The table lists the density, elastic constant C11 and elastic constant C12 of 12 crystals of two elements, calculated with PET-OMat-S in UPET.

| crystal | density (g/cm³) | C11 (GPa) | C12 (GPa) |
|---|---|---|---|
| CaIn (CsCl type) | 4.446 | 28.07 | 34.44 |
| CdS (zinc blende) | 4.587 | 67.61 | 46.46 |
| InP (wurtzite) | 4.577 | 102.06 | 41.41 |
| CdSe (rock salt) | 6.692 | 107.49 | 38.97 |
| Mg2Si (antifluorite) | 1.974 | 126.90 | 28.28 |
| AgAu7 (Fm-3m) | 17.221 | 134.25 | 123.58 |
| Ni5B (I4/mmm) | 8.115 | 189.05 | 239.54 |
| Ni2Mo (I4/mmm) | 9.516 | 190.32 | 287.36 |
| Ti3Co (P4/mmm) | 5.595 | 199.20 | 92.87 |
| Fe4Ni (I4/m) | 8.097 | 242.78 | 82.95 |
| HfIr2 (cubic Laves) | 18.470 | 347.77 | 199.49 |
| SnC4 (R3m) | 5.860 | 386.30 | 82.59 |

HfIr2 has the highest density in the table, 18.470 g/cm³. The lowest is that of Mg2Si, 1.974 g/cm³. A higher elastic constant C12 mostly goes with a higher density in these crystals. The trend does not hold for CdS relative to CdSe: elastic constant C12 46.46 GPa against 38.97 GPa, density 4.587 g/cm³ against 6.692 g/cm³. The crystal with the higher elastic constant C12 thus has the lower density.